Below are ionisation energy and minimum direct gap of 15 films that contain nitrogen, calculated with PBEsol using GPAW.

| crystal | crystal structure | film | ionisation energy (eV) | minimum direct gap (eV) |
|---|---|---|---|---|
| Al2InB3N6(11-20) | – | 9 Å, In at the surface | 4.26 | 0.921 |
| MgCd3Ge4N8(010) | – | 14 Å, Mg at the surface | 5.60 | 1.102 |
| BC2N(110) | P222_1 | 10.2 Å | 5.51 | 0.281 |
| ZnGeN2(11-20) | P3m1 | 6.4 Å | 5.40 | 0.531 |
| AlBPN(010) | Cm | 6.1 Å | 4.99 | 1.235 |
| NaSnN(11-20) | P6_3mc | 6.6 Å | 3.44 | 0.785 |
| Sc3Al2N5(001) | – | 11 Å, Al at the surface | 5.38 | 0.214 |
| Sr2IN(11-20) | R-3m | 7.9 Å | 2.88 | 1.025 |
| MgGeN2(11-20) | R-3m | 8.9 Å | 4.41 | 0.627 |
| ZrNF(110) | half-Heusler | 7.3 Å | 5.28 | 3.325 |
| Ga2In2AsPN2(11-20) | – | 7 Å, P at the surface | 4.55 | 0.474 |
| Al4N3F3(100) | C2 | 8.1 Å | 4.79 | 1.550 |
| Sc3AlN4(100) | I4/mmm | 6.6 Å | 3.67 | 0.526 |
| YN(110) | rock salt | 3.4 Å | 2.71 | 0.848 |
| Ge2PNO(010) | Cc | 6.2 Å | 5.67 | 1.301 |

Ge2PNO(010) has the highest ionisation energy (5.67 eV), YN(110) the lowest (2.71 eV). The minimum direct gap says little about the ionisation energy here.

The minimum direct gap of ZnGeN2(11-20) and Sc3AlN4(100) is nearly the same, 0.531 eV vs 0.526 eV, while the ionisation energy is 5.40 eV vs 3.67 eV. The ionisation energy averages 5.27 eV over the 4 crystals that contain germanium and 4.31 eV over the rest.